Listed here are 12 crystals that contain molybdenum, each with its Fermi velocity and density of states near the Fermi level as calculated in FLEUR at the LDA level. The geometries were taken from an earlier relaxation with PBE.

| crystal | structure | mean Fermi velocity (×10⁵ m/s) | DOS within 0.2 eV of the Fermi level (states/eV per atom) |
|---|---|---|---|
| HfMoP2 | Imm2 | 2.93 | 0.21 |
| MoGe2 | I4/mmm | 3.93 | 0.28 |
| HfMoC2 | R-3m | 4.97 | 0.33 |
| MoSiC2 | R3m | 3.06 | 0.41 |
| MoP | NiAs type | 5.82 | 0.45 |
| MoAs | NiAs type | 5.01 | 0.54 |
| CoMoP2 | P-3m1 | 3.88 | 0.56 |
| TaMo | P4/nmm | 7.17 | 0.60 |
| TaMoN | P3m1 | 5.42 | 0.64 |
| HfMo | Cmmm | 5.29 | 1.08 |
| NbCoRuMo | Pmmm | 4.33 | 1.09 |
| TiNiWMo | F-43m | 2.60 | 1.27 |

The density of states near the Fermi level ranges from 0.21 states/eV per atom for HfMoP2 up to 1.27 states/eV per atom for TiNiWMo. Knowing the density of states near the Fermi level of a crystal here does not tell you much about its Fermi velocity, since the two are not related in any obvious way.